Calculated lattice parameter c and formation energy of crystals of the CdI2 type

Here we collect calculated lattice parameter c and formation energy for 9 crystals of the CdI2 type. The calculations used PBE and were run in CP2K.

| crystal | c (Å) | formation energy (eV/atom) |
|---|---|---|
| RhRu2 | 6.63 | 0.052 |
| Al2Ru | 6.27 | -0.291 |
| V2C | 4.52 | -0.517 |
| Ta2C | 4.95 | -0.702 |
| Ni2Rh | 6.24 | 0.037 |
| CaSi2 | 4.94 | -0.343 |
| BaSi2 | 5.37 | -0.304 |
| SrSi2 | 5.17 | -0.317 |
| Al2Ni | 6.11 | -0.308 |

RhRu2 has the highest formation energy in the table (0.052 eV/atom), and Ta2C the lowest (-0.702 eV/atom). Crystals with a higher formation energy mostly have a larger lattice parameter c as well, though this is a tendency and not a strict rule. Compare V2C with Ta2C. Although V2C has the higher formation energy (-0.517 eV/atom versus -0.702 eV/atom), its lattice parameter c of 4.52 Å is smaller than the 4.95 Å of Ta2C. The series CaSi2 -0.343 eV/atom, SrSi2 -0.317 eV/atom, BaSi2 -0.304 eV/atom replaces one element by the next one down its group each time. The formation energy goes up at each step.